### Results for films with (100) faces: work function and density of states near the Fermi level

For 19 films with (100) faces, the table gives the work function and density of states near the Fermi level as calculated with r2SCAN+SOC in the unnamed plane-wave code. Before these calculations, the structures were relaxed with r2SCAN.

\begin{tabular}{lrrrr}
\hline
crystal & crystal structure & film & work function (eV) & DOS within 0.2 eV of the Fermi level (states/eV per atom) \\
\hline
PtRu3(100) & Imm2 & 8.1 Å & 4.755 & 1.362 \\
MgPd2Pt5(100) & I4/mmm & 7.8 Å & 5.028 & 1.040 \\
Ta2Ni3(100) & P4/nmm & 9.4 Å & 4.243 & 0.771 \\
ThRh2Si2(100) & I4/mmm & 6.1 Å & 4.138 & 0.728 \\
Ag2Mo3(100) & C2/m & 13.6 Å & 4.010 & 0.642 \\
BaSi(100) & Cmcm & 9.9 Å & 2.754 & 0.626 \\
ThCu2Si2(100) & P4/nmm & 6.1 Å & 4.072 & 0.611 \\
Al3Ru4Mo(100) & I4/mmm & 10.6 Å & 4.880 & 0.606 \\
ThBi2(100) & P4/nmm & 11.3 Å & 3.983 & 0.540 \\
W2MoSi4Ge2(100) & Fmm2 & 4.6 Å & 4.709 & 0.532 \\
Al4CuRu(100) & I422 & 8.9 Å & 4.388 & 0.504 \\
KHg2(100) & Imma & 10.2 Å & 2.986 & 0.504 \\
ThRhSi3(100) & I4mm & 6.4 Å & 3.863 & 0.490 \\
Cu2SnTe3(100) & Imm2 & 8.6 Å & 5.090 & 0.477 \\
ThSbTe(100) & P4/nmm & 10.9 Å & 4.048 & 0.420 \\
La4InTe3(100) & I4/mmm & 12.8 Å & 3.084 & 0.409 \\
WP2(100) & C2/m & 11.1 Å & 4.773 & 0.397 \\
TiWO4(100) & I-4m2 & 3.9 Å & 3.982 & 0.351 \\
Ag8Au(100) & I4/mmm & 17.2 Å & 4.157 & 0.320 \\
\hline
\end{tabular}

The values of density of states near the Fermi level and work function in the table appear unrelated. In the table, the highest density of states near the Fermi level belongs to PtRu3(100) (1.362 states/eV per atom) and the lowest density of states near the Fermi level to Ag8Au(100) (0.320 states/eV per atom).